# Data on density of states near the Fermi level and maximum shift of a host atom for point defects in crystals that contain germanium

Listed below are 13 point defects in crystals that contain germanium with their density of states near the Fermi level and maximum shift of a host atom, as obtained from PBEsol calculations in GPAW 26.7.0.

```
crystal      crystal structure                                                defect  DOS within 0.4 eV of the Fermi level (states/eV per atom)  max. shift of a host atom (Å)
Si7Ge                       R3            Si vacancy (site 3 of 3), cell of 31 atoms                                                       0.19                          1.047
SiGeC                     Imm2  Si vacancy (next to 2 Ge and 2 Si), cell of 29 atoms                                                       0.01                          0.414
Y5Ge3                 P6_3/mcm                      Y interstitial, cell of 33 atoms                                                       0.78                          0.944
ZnGeAs2                    R3m                   As-on-Ge antisite, cell of 28 atoms                                                       0.21                          0.100
Si3Ge2C                   Imm2            Si vacancy (next to 2 C), cell of 29 atoms                                                       0.25                          0.576
Ge3C                    P6_3mc                    Ge-on-C antisite, cell of 32 atoms                                                       0.17                          0.429
Ge7C                      C2/m                      C interstitial, cell of 33 atoms                                                       0.18                          0.703
Ge3Sn                     P3m1            Ge vacancy (site 2 of 9), cell of 35 atoms                                                       0.24                          0.482
GeSb2Te2Se2               R-3m                   Ge-on-Se antisite, cell of 28 atoms                                                       0.38                          0.144
Ge                     diamond                     Cu interstitial, cell of 33 atoms                                                       0.13                          0.060
Si2GeC                     R3m                    Si-on-C antisite, cell of 28 atoms                                                       0.26                          0.405
YAl2Ge2                  P-3m1                           Y vacancy, cell of 29 atoms                                                       0.25                          0.109
Nb3Ge                    Pm-3n                      C interstitial, cell of 33 atoms                                                       0.89                          0.549
```

No clear relation between maximum shift of a host atom and density of states near the Fermi level is seen in this table. Of all entries, the Si vacancy in Si7Ge has the largest maximum shift of a host atom, 1.047 Å, and the Cu interstitial in Ge the smallest maximum shift of a host atom, 0.060 Å.